### Results for single layers: mean nearest-neighbour distance, band gap and ionisation energy

We calculated mean nearest-neighbour distance, band gap and ionisation energy for 11 single layers. The runs used rVV10 in the unnamed plane-wave code. Results are in the table.

```json
[
  {"crystal": "Al2GaTe3", "mean nearest-neighbour distance (Å)": 2.605, "band gap (eV)": 1.551, "ionisation energy (eV)": 5.1},
  {"crystal": "As2Te2S", "mean nearest-neighbour distance (Å)": 2.815, "band gap (eV)": 0.879, "ionisation energy (eV)": 5.2},
  {"crystal": "ThTe2I2", "mean nearest-neighbour distance (Å)": 3.036, "band gap (eV)": 1.380, "ionisation energy (eV)": 5.6},
  {"crystal": "Hf2TiSe4S2", "mean nearest-neighbour distance (Å)": 2.585, "band gap (eV)": 0.207, "ionisation energy (eV)": 5.7},
  {"crystal": "GaSe", "mean nearest-neighbour distance (Å)": 2.494, "band gap (eV)": 1.628, "ionisation energy (eV)": 5.9},
  {"crystal": "GePbI2Br2", "mean nearest-neighbour distance (Å)": 2.989, "band gap (eV)": 2.002, "ionisation energy (eV)": 6.4},
  {"crystal": "MgI2", "mean nearest-neighbour distance (Å)": 2.953, "band gap (eV)": 3.491, "ionisation energy (eV)": 6.5},
  {"crystal": "V2Pd3S8", "mean nearest-neighbour distance (Å)": 2.201, "band gap (eV)": 1.712, "ionisation energy (eV)": 6.9},
  {"crystal": "MnSb2F12", "mean nearest-neighbour distance (Å)": 1.949, "band gap (eV)": 1.303, "ionisation energy (eV)": 7.9},
  {"crystal": "MgMn2O8", "mean nearest-neighbour distance (Å)": 1.652, "band gap (eV)": 1.775, "ionisation energy (eV)": 8.5},
  {"crystal": "HfW2O8", "mean nearest-neighbour distance (Å)": 1.812, "band gap (eV)": 3.769, "ionisation energy (eV)": 9.0}
]
```

The ionisation energy of HfW2O8 is the highest in the set (9.0 eV). The ionisation energy of Al2GaTe3 is the lowest (5.1 eV). Sorting by mean nearest-neighbour distance roughly reverses the order by ionisation energy. A larger mean nearest-neighbour distance mostly means a lower ionisation energy.

The trend fails for GePbI2Br2 and Al2GaTe3. Of the two, GePbI2Br2 has the larger mean nearest-neighbour distance, at 2.989 Å against 2.605 Å. Yet its ionisation energy of 6.4 eV is higher than the 5.1 eV of Al2GaTe3. The same kind of exception occurs for MgI2 and Hf2TiSe4S2. MgI2 has the larger mean nearest-neighbour distance, 2.953 Å compared with 2.585 Å. Its ionisation energy, however, is higher, 6.5 eV compared with 5.7 eV. For crystals that contain tellurium (3 of them), the average ionisation energy is 5.3 eV. For the others it is 7.1 eV.